### Change in volume per atom and distance to the site's neighbours across a set of bismuth-doped crystals

Each row of the table is one of 9 bismuth-doped crystals. The columns hold change in volume per atom and distance to the site's neighbours. These were obtained from calculations with PBEsol in the unnamed code.

```
crystal     crystal structure                      defect  change in volume (%)  mean distance to neighbours (Å)
ZnS                  wurtzite  Bi-doped, cell of 36 atoms                   3.5                           2.7174
TiTaCN                    R3m  Bi-doped, cell of 52 atoms                   2.5                           2.3106
Ti4HgPbC2               P-6m2  Bi-doped, cell of 32 atoms                   0.2                           3.0736
CoNi2S4                spinel  Bi-doped, cell of 28 atoms                   8.3                           2.5573
SiC                       R3m  Bi-doped, cell of 40 atoms                   3.3                           2.1540
HfNi2Si2               I4/mmm  Bi-doped, cell of 25 atoms                   4.6                           2.5182
Ca3SnO                  Pm-3m  Bi-doped, cell of 40 atoms                   0.3                           3.4180
ZrTiPd2Si4                 Pm  Bi-doped, cell of 32 atoms                   3.1                           2.7916
Sc2S3                    Fddd  Bi-doped, cell of 40 atoms                   1.4                           2.9535
```

As a rule, the change in volume per atom is smaller in crystals whose distance to the site's neighbours is larger. Compare Bi-doped ZnS with Bi-doped TiTaCN. The distance to the site's neighbours is 2.7174 Å for Bi-doped ZnS and 2.3106 Å for Bi-doped TiTaCN, so it is larger for Bi-doped ZnS. The change in volume per atom is 3.5 % for Bi-doped ZnS and 2.5 % for Bi-doped TiTaCN, which is larger for Bi-doped ZnS.

The comparison of Bi-doped CoNi2S4 with Bi-doped SiC gives another exception. Bi-doped CoNi2S4 reaches the larger distance to the site's neighbours of the two, with 2.5573 Å for Bi-doped CoNi2S4 and 2.1540 Å for Bi-doped SiC. For change in volume per atom, the value of Bi-doped CoNi2S4 is larger, with 8.3 % for Bi-doped CoNi2S4 and 3.3 % for Bi-doped SiC. The change in volume per atom ranges from 0.2 % for Bi-doped Ti4HgPbC2 to 8.3 % for Bi-doped CoNi2S4.